## Calculated density of states near the Fermi level, net spin moment per atom and degree of spin polarisation near the Fermi level of crystals that contain manganese

We calculate the density of states near the Fermi level, net spin moment per atom and degree of spin polarisation near the Fermi level of 7 crystals that contain manganese with r2SCAN, using VASP, and collect the results in the table below. We first relax all structures with rev-vdW-DF2 and then run the calculations on them. We take the mean atomic mass directly from the formula, not from the calculations.

```
crystal,structure,DOS within 0.2 eV of the Fermi level (states/eV per atom),net moment per atom (μB),mean atomic mass (u),degree of spin polarisation (%)
MnGa2S4,R3m,0.19,0.652,46.1,21.6
MnSnN2,P3m1,0.24,0.723,50.4,43.9
MnTeS,P-6m2,0.40,0.960,71.5,39.7
VMnBr2N2,P-6m2,0.35,0.968,49.0,72.2
MnFeSe2,P-4m2,0.43,0.997,67.2,10.9
Mn2TeSe,P4mm,0.81,1.205,79.1,38.5
Mn2PI,P3m1,0.61,2.392,66.9,73.2
```

Sorting by net spin moment per atom, we find that the density of states near the Fermi level mostly rises along with it. VMnBr2N2 departs from this tendency. Its net spin moment per atom is larger than that of MnTeS (0.968 μB against 0.960 μB), but its density of states near the Fermi level is lower (0.35 states/eV per atom against 0.40 states/eV per atom). The net spin moment per atom is largest for Mn2PI, at 2.392 μB, and smallest for MnGa2S4, at 0.652 μB.